**The band gap and effective electron mass of crystals that contain copper**

We calculated the band gap and effective electron mass of 7 crystals that contain copper with LDA in Quantum ESPRESSO, and the results are listed below. The crystal structures had been relaxed beforehand with PBEsol. Keep in mind that the mean atomic mass column is taken from the formula, not from the calculations.

| crystal | band gap (eV) | electron mass (mₑ) | mean atomic mass (u) |
|---|---|---|---|
| AlCuO2 (P6_3/mmc) | 2.005 | 0.70 | 30.63 |
| CuScO2 (R-3m) | 2.171 | 0.65 | 35.12 |
| LaCuSeO (P4/nmm) | 1.445 | 0.54 | 74.36 |
| KCuO (I4/mmm) | 1.235 | 0.54 | 39.55 |
| GaIn2Cu3O6 (C2/m) | 0.478 | 0.48 | 48.83 |
| Ga2InCu3O6 (C2/m) | 0.690 | 0.47 | 45.07 |
| AlGaCu2Se4 (I-4) | 0.408 | 0.06 | 67.46 |

As a rule of thumb, the band gap tends to be larger where the effective electron mass is larger. There are exceptions. AlCuO2 goes against this: its effective electron mass is larger than that of CuScO2 (0.70 mₑ against 0.65 mₑ), yet its band gap is smaller (2.005 eV against 2.171 eV). Of all the crystals in the table, AlCuO2 has the largest effective electron mass at 0.70 mₑ, while AlGaCu2Se4 has the smallest effective electron mass at 0.06 mₑ.